Calculated maximum zone-centre phonon frequency without LO shift and estimated Vickers hardness for crystals of space group Cm that contain carbon

The table listed the maximum zone-centre phonon frequency without LO shift and estimated Vickers hardness of 11 crystals of space group Cm that contain carbon, calculated with PET-MAD-S 1.6 in UPET.

| crystal | max. phonon at Γ, no LO shift (cm⁻¹) | estimated Vickers hardness (GPa) |
|---|---|---|
| Si4GeC5 | 852.39 | 26 |
| Si4SnC5 | 857.38 | 24 |
| Si3SnC4 | 843.48 | 23 |
| Si5GeSnC5 | 815.15 | 18 |
| Si3GeC2 | 794.47 | 14 |
| Si9GeC4 | 793.65 | 14 |
| Ge3C | 609.45 | 10 |
| Si5Ge4SnC2 | 709.33 | 9 |
| Si2Ge2SnC | 714.19 | 8 |
| Ge9C | 602.22 | 7 |
| Ge3Sn5C2 | 566.94 | 5 |

No crystal in the table exceeded Si4GeC5 in estimated Vickers hardness, which came to 26 GPa, and none fell below Ge3Sn5C2, at 5 GPa. Crystals with a higher maximum zone-centre phonon frequency without LO shift tended to have a higher estimated Vickers hardness as well. An exception was Si2Ge2SnC: its maximum zone-centre phonon frequency without LO shift of 714.19 cm⁻¹ was higher than the 609.45 cm⁻¹ of Ge3C, yet its estimated Vickers hardness, 8 GPa, was lower than that of Ge3C, 10 GPa. A mean estimated Vickers hardness of 17 GPa was found for the 8 crystals that contain silicon, compared with 7 GPa for the remainder.